Band gaps of crystals that contain gallium

We calculated the band gaps of 11 crystals that contain gallium with HSE06@PBE, using GPAW. The table collects the results. The crystal structures were relaxed beforehand with PBE, a different method from the one used here. Unlike the other columns, the mean atomic mass is taken from the formula alone.

```
crystal     structure  mean atomic mass (u)  band gap (eV)
Ga3PO7            R3m                 32.01          4.839
AlGaO3             Cm                 28.94          4.758
Ga3InB4O12        R32                 27.96          4.082
Al2GaBN4         Pmm2                 23.82          3.930
Al2GaAs2P        Imm2                 50.75          2.158
Ga4AsP3         P-43m                 55.84          1.919
Ga2AsP             Cm                 61.34          1.592
AlGa5As5P        P3m1                 65.10          1.210
AlGa4Sb3P2         Cm                 73.31          1.012
GaInAsP        Pmc2_1                 72.61          0.995
GaIn2N3            Cc                 56.90          0.994
```

Crystals with a larger band gap mostly have a lower mean atomic mass. Compare Ga3PO7 and Al2GaBN4. The band gap of Ga3PO7 is larger, 4.839 eV against 3.930 eV, but its mean atomic mass is higher: 32.01 u against 23.82 u. Mean band gap: 4.560 eV for the 3 crystals that contain oxygen, 1.726 eV for all others. The band gap ranges from 0.994 eV for GaIn2N3 up to 4.839 eV for Ga3PO7.